Hydrogen-doped crystals: change in volume per atom and substitution energy

The values in the table are computed ones: the change in volume per atom and substitution energy of 8 hydrogen-doped crystals, from MACE-MPA-0 runs in MACE.

```
crystal    crystal structure                                                              defect  change in volume (%)  substitution energy (eV)
Zn4SiSnO8              F-43m                                           H-doped, cell of 56 atoms                 1.330                       3.7
BaTiO3                  Cmm2  H-doped, +2.4% biaxial strain in the (110) plane, cell of 30 atoms                 0.564                       4.0
In2CO                   P3m1                                           H-doped, cell of 36 atoms                 0.393                       3.5
SrTiO3      cubic perovskite                                           H-doped, cell of 40 atoms                 0.267                       3.9
Y2Si2O7               P2_1/m                                           H-doped, cell of 44 atoms                −0.270                       4.7
CsOs2O6                Fd-3m                                           H-doped, cell of 36 atoms                −0.303                       2.2
Zr3O                    R-3c                                           H-doped, cell of 32 atoms                −0.307                       5.3
Sr2TiRuO6             P4/mmm                                           H-doped, cell of 40 atoms                −0.361                       2.5
```

The change in volume per atom does not follow the substitution energy in any clear way across these crystals. Sorted from the highest substitution energy to the lowest substitution energy, the list starts with H-doped Zr3O at 5.3 eV and ends with H-doped CsOs2O6 at 2.2 eV.

Each defect is neutral, and its energy is counted for atoms exchanged with the pure elements.